**Calculated mean nearest-neighbour distance and band gap of crystals of space group Fm-3m**

For each of 10 crystals of space group Fm-3m, the table shows the mean nearest-neighbour distance and band gap. These figures were computed with PBE+D3(BJ), using Quantum ESPRESSO 7.5.

| crystal | mean nearest-neighbour distance (Å) | band gap (eV) |
|---|---|---|
| Ba3Sb | 3.7062 | 0.0 |
| K3Bi | 3.6640 | 0.4 |
| Li3Bi | 2.8222 | 0.4 |
| Cs3Bi | 4.0119 | 0.4 |
| Rb3Sb | 3.7893 | 0.6 |
| Na3Sb | 3.1908 | 0.6 |
| Cs2TeBr6 | 2.9885 | 1.9 |
| LuAl2BiO6 | 2.0071 | 2.5 |
| Cs2TeCl6 | 2.8277 | 2.6 |
| KNaZn2F6 | 2.1972 | 3.5 |

The band gap is largest for KNaZn2F6, at 3.5 eV, and smallest for Ba3Sb, at 0.0 eV. The mean nearest-neighbour distance mostly runs against the band gap. A larger band gap usually comes with a smaller mean nearest-neighbour distance. Not every crystal fits. Rb3Sb has the larger band gap (0.6 eV, against 0.4 eV for Li3Bi) but the larger mean nearest-neighbour distance (3.7893 Å, against 2.8222 Å). Crystals that contain antimony, 3 in all, average 0.4 eV in band gap, against 1.7 eV for the rest.